# Data for crystals that contain cadmium: densities of states near the Fermi level

In the table below, 7 crystals that contain cadmium are listed together with their densities of states near the Fermi level, which were calculated with PBE+D3(BJ) using CP2K 2026.2. Relaxation of the crystal structures had been carried out with PBEsol in advance. The mean atomic mass is included for reference. It is obtained from the formula, not from the calculations.

```
crystal   structure  DOS within 0.2 eV of the Fermi level (states/eV per atom)  mean atomic mass (u)
Li2Cd2PN        R3m                                                       0.05                 47.28
CdCuP      P6_3/mmc                                                       0.27                 68.98
LiCdAg2     Heusler                                                       0.29                 83.77
LiCdAg2      P4/mmm                                                       0.30                 83.77
Mg2CdAu     Heusler                                                       0.27                 89.50
Cd4CuAs3      P-6m2                                                       0.32                 92.24
MgCd3Te4       Cmmm                                                       0.34                108.99
```

- Crystals with a higher density of states near the Fermi level mostly have a higher mean atomic mass as well.
- LiCdAg2 (Heusler) and Mg2CdAu run against this tendency. Although LiCdAg2 (Heusler) has the higher density of states near the Fermi level (0.29 states/eV per atom, compared with 0.27 states/eV per atom for Mg2CdAu), its mean atomic mass of 83.77 u is lower than the 89.50 u of Mg2CdAu.
- The lowest density of states near the Fermi level is obtained for Li2Cd2PN, with 0.05 states/eV per atom, and the highest for MgCd3Te4, with 0.34 states/eV per atom.